## Point defects in crystals that contain copper: maximum shift of a host atom, density of states near the Fermi level, defect formation energy and outward shift of the neighbours

The table below collects the maximum shift of a host atom, density of states near the Fermi level, defect formation energy and outward shift of the neighbours of 9 point defects in crystals that contain copper, all of them calculated with PBE in the unnamed code.

```
crystal      crystal structure                                             defect  max. shift of a host atom (Å)  DOS within 0.4 eV of the Fermi level (states/eV per atom)  defect formation energy (eV)  mean outward shift of neighbours (Å)
In2CuO4                 spinel                       Cu vacancy, cell of 27 atoms                           0.19                                                        0.6                          2.82                                   0.2
Cu5AuSn2                  Amm2  Sn-on-Cu antisite (site 3 of 3), cell of 32 atoms                           0.51                                                        0.3                          1.08                                   0.1
Cu8Ag3AuSn4                 Cm  Ag-on-Cu antisite (site 6 of 6), cell of 32 atoms                           0.12                                                        0.3                          0.13                                   0.0
TiCuW                     P3m1                 Ti-on-W antisite, cell of 27 atoms                           0.07                                                        1.1                         -0.41                                   0.0
NiCu2                   I4/mmm                Ni-on-Cu antisite, cell of 27 atoms                           0.01                                                        0.8                         -0.01                                   0.0
SrCaCu10                P6/mmm         Cu vacancy (site 1 of 3), cell of 35 atoms                           0.14                                                        0.4                          0.81                                   0.0
CaCu5                   P6/mmm                       Ca vacancy, cell of 35 atoms                           0.21                                                        0.4                          1.72                                   0.0
FeCuIr4Se8               F-43m                Fe-on-Ir antisite, cell of 28 atoms                           0.09                                                        0.6                          0.26                                   0.0
Cu3AuSn4                  P2/m                       Au vacancy, cell of 31 atoms                           0.17                                                        0.4                          0.85                                  -0.1
```

A tendency can be seen between the two properties, in that a larger maximum shift of a host atom usually comes with a higher defect formation energy. A departure from this tendency is seen for the Sn-on-Cu antisite in Cu5AuSn2 and the Cu vacancy in In2CuO4. Of the two, the Sn-on-Cu antisite in Cu5AuSn2 has the larger maximum shift of a host atom, 0.51 Å compared with 0.19 Å, whereas its defect formation energy, 1.08 eV, is lower than the 2.82 eV of the Cu vacancy in In2CuO4. The highest defect formation energy in the table belongs to the Cu vacancy in In2CuO4 and the lowest to the Ti-on-W antisite in TiCuW, the two values being 2.82 eV and -0.41 eV.

The defects considered here are neutral, and their energies refer to atoms exchanged with the pure elements.